Using the unnamed code with PBEsol, I calculated the elastic constant C44, shear modulus and transverse speed of sound of 16 crystals that contain indium, and these are the values.

```
crystal,C44 (GPa),shear modulus (GPa),transverse speed of sound (km/s)
Ba2InOsO6 (Fm-3m),73.29,81,3.15
ScIn3O6 (R3),65.45,67,3.21
MgIn2O4 (spinel),72.28,59,3.18
YGaIn2O6 (P-6m2),56.13,48,2.78
Ti2InGe (P6_3/mmc),81.27,47,2.74
Al3Ga2InP6 (P3m1),34.85,43,3.56
La3InO (Pm-3m),36.26,40,2.35
AlGa3InAs5 (R3m),33.01,37,2.71
InPd (CsCl type),56.84,34,1.77
AlGa2In2As5 (R3m),29.69,33,2.54
InTlS2 (P6_3/mmc),25.11,25,1.92
ZnInAsTe (R3m),20.59,25,2.09
InAlSb2 (R3m),21.66,24,2.21
InCuTe2 (I-42d),28.49,21,1.85
In2CuSbSe2 (I-4m2),25.94,20,1.84
RbIn (Fd-3m),6.87,8,1.29
```

- The highest shear modulus I found is that of Ba2InOsO6 (81 GPa). The lowest shear modulus is that of RbIn (8 GPa).
- As a tendency, I see a higher shear modulus in the crystals whose elastic constant C44 is higher.
- Ti2InGe and ScIn3O6 go against this. Ti2InGe has the higher elastic constant C44 of the two (81.27 GPa against 65.45 GPa), but its shear modulus of 47 GPa is lower than the 67 GPa of ScIn3O6.
- I find a further exception in Al3Ga2InP6 and InPd. For Al3Ga2InP6 I get an elastic constant C44 of 34.85 GPa and a shear modulus of 43 GPa, whereas InPd, with the higher elastic constant C44 of 56.84 GPa, has a shear modulus of 34 GPa, which is lower.
- For the 5 crystals that contain oxygen, the shear modulus averages 59 GPa, while the others average 29 GPa.